**Mean nearest-neighbour distance and formation energy for a set of crystals that contain gold**

We calculated the mean nearest-neighbour distance and formation energy of 13 crystals that contain gold with LDA, using SIESTA 5.4.2. The results are collected in the table.

```
crystal       structure  mean nearest-neighbour distance (Å)  formation energy (eV/atom)
InAuSn2          P4/mmm                                3.144                       0.051
InAu3Sb            P2/m                                2.775                      -0.002
Cu6AuPt           Fm-3m                                2.580                      -0.081
Ga2Au2TeSe3        P3m1                                2.514                       0.044
AgAuSn2            Imm2                                2.768                      -0.066
Ni3AuSn2         P6/mmm                                2.551                      -0.024
Au2SeO2          I4/mmm                                2.349                       0.317
ZnAu2GeSe2S2       Fmm2                                2.362                      -0.141
Au2GeTe3           Imm2                                2.669                       0.179
Li2AuAsS4         P-42m                                2.293                      -0.569
LiMgAuSn          F-43m                                2.828                      -0.463
Y3Au2            P4/mbm                                2.990                      -0.751
ScAuSi            P-6m2                                2.583                      -0.854
```

Knowing the mean nearest-neighbour distance of a crystal in this table tells little about its formation energy. Ni3AuSn2 and ScAuSi have nearly the same mean nearest-neighbour distance (2.551 Å and 2.583 Å) but clearly different formation energy (-0.024 eV/atom and -0.854 eV/atom).